### Computed values: heat capacity at 300 K and elastic constant C13 of crystals that contain arsenic

VASP 6.6.1 was used with PBEsol to calculate the heat capacity at 300 K and elastic constant C13 of 9 crystals that contain arsenic. The table gives the results.

| crystal | structure | isobaric heat capacity at 300 K (J/(K·mol of atoms)) | C13 (GPa) |
|---|---|---|---|
| In3AsP2 | P3m1 | 23 | 35.62 |
| Ga2BAs3 | P3m1 | 22 | 39.87 |
| Ga3Sb2As | I-4m2 | 24 | 40.28 |
| GaIn2SbAs2 | I-4m2 | 24 | 41.56 |
| Ga2SbAs | P-4m2 | 24 | 42.24 |
| AlIn2As3 | I-4m2 | 23 | 47.33 |
| Ga2BSbAs2 | I-4m2 | 22 | 52.41 |
| NiAs | NiAs type | 24 | 113.22 |
| B3AsN2 | I-4m2 | 13 | 134.43 |

- B3AsN2 has the highest elastic constant C13 in the table, at 134.43 GPa. In3AsP2 has the lowest, at 35.62 GPa.
- Sorting by the heat capacity at 300 K does not sort the elastic constant C13 in any clear way.
- Of the crystals listed, 5 contain gallium. Their elastic constant C13 averages 43.27 GPa, against 82.65 GPa for the others.